### Electron affinity, minimum direct gap and ionisation energy across films with (110) faces

This brief covers 11 films with (110) faces. The electron affinity, minimum direct gap and ionisation energy in the table come from my LDA calculations in GPAW 26.7.0. Structures had been relaxed with PBE prior to these runs.

```
crystal        crystal structure                     film  electron affinity (eV)  minimum direct gap (eV)  ionisation energy (eV)
SiGe(110)            zinc blende         15.8 Å, H-capped                     3.7                      0.8                   4.554
YSc2InN4(110)                  –  10 Å, In at the surface                     4.3                      0.4                   4.638
Na2Te(110)          antifluorite                    7.8 Å                     3.0                      1.9                   4.761
InSb(110)            zinc blende                    4.7 Å                     4.1                      1.3                   5.031
Ga2SbP(110)                    –    9 Å, P at the surface                     4.8                      0.4                   5.091
SiC(110)             zinc blende         18.6 Å, H-capped                     3.7                      1.6                   5.205
Ga5As3P2(110)                  –   10 Å, P at the surface                     4.5                      0.8                   5.314
AlP(110)             zinc blende                   11.7 Å                     4.7                      1.6                   5.876
CdS(110)             zinc blende                    6.3 Å                     4.6                      1.6                   6.135
ZnS(110)             zinc blende                    7.7 Å                     4.1                      2.2                   6.312
SiO2(110)                 rutile                   15.0 Å                     4.4                      3.8                   8.218
```

I see a tendency for a higher ionisation energy to go with a larger minimum direct gap. It is not without exceptions. Ga5As3P2(110) and Na2Te(110) do not fit the tendency. With 5.314 eV against 4.761 eV, Ga5As3P2(110) has the higher ionisation energy, while its minimum direct gap of 0.8 eV is smaller than the 1.9 eV of Na2Te(110).